For 9 sheets that contain tellurium, the table gives the minimum direct gap and mean nearest-neighbour distance as calculated with PBEsol in VASP.

```
crystal        minimum direct gap (eV)  mean nearest-neighbour distance (Å)
InSnSbTe4                          0.7                                 3.00
GaBi3Te6                           0.7                                 2.93
Sn2Te3Se                           0.6                                 2.76
ScInTeSe2                          1.0                                 2.74
In6Te3SeS2                         1.4                                 2.65
Ga2BiSbTe3Se3                      0.7                                 2.61
CuTe2Br                            1.2                                 2.47
Al6Te3SeS2                         1.7                                 2.45
Ga6Te3SeS2                         1.5                                 2.44
```

- No crystal here exceeds Al6Te3SeS2 in minimum direct gap, and none falls below Sn2Te3Se.
- As a tendency, the minimum direct gap is smaller in those crystals whose mean nearest-neighbour distance is larger.
- InSnSbTe4 and Sn2Te3Se depart from this pattern. The mean nearest-neighbour distance is larger for InSnSbTe4 (3.00 Å) than for Sn2Te3Se (2.76 Å), yet the minimum direct gap of InSnSbTe4, at 0.7 eV, is larger than the 0.6 eV found for Sn2Te3Se.
- A nearly equal mean nearest-neighbour distance, 2.47 Å for CuTe2Br and 2.45 Å for Al6Te3SeS2, does not mean a similar minimum direct gap. The values are 1.2 eV and 1.7 eV.
- A mean minimum direct gap of 1.5 eV is found for the 3 crystals that contain sulfur, compared with 0.8 eV for the rest.